**Summary of calculated shear modulus, elastic constant C11 and transverse speed of sound in crystals that contain barium**

Here we summarize LDA calculations in GPAW 26.7.0 of the shear modulus, elastic constant C11 and transverse speed of sound for 7 crystals that contain barium.

| crystal | structure | shear modulus (GPa) | C11 (GPa) | transverse speed of sound (km/s) |
|---|---|---|---|---|
| BaClF | P4/nmm | 22.3 | 86 | 2.146 |
| BaLiAs | P-6m2 | 26.1 | 83 | 2.340 |
| BaLiAs | P6_3/mmc | 30.9 | 88 | 2.559 |
| BaAgAs | P-6m2 | 33.1 | 126 | 2.207 |
| BaPbO3 | cubic perovskite | 73.6 | 257 | 2.926 |
| Ba2ZrSnO6 | Fm-3m | 102.8 | 322 | 3.843 |
| BaTiO3 | cubic perovskite | 125.0 | 347 | 4.454 |

If you sort the crystals by shear modulus, the transverse speed of sound mostly increases along with it, though a few crystals break the pattern. The trend does not hold for BaAgAs and BaLiAs (P-6m2). With 33.1 GPa against 26.1 GPa, BaAgAs has the higher shear modulus, and still its transverse speed of sound, at 2.207 km/s, is lower than that of BaLiAs (P-6m2), at 2.340 km/s. The transverse speed of sound spans from 2.146 km/s for BaClF to 4.454 km/s for BaTiO3.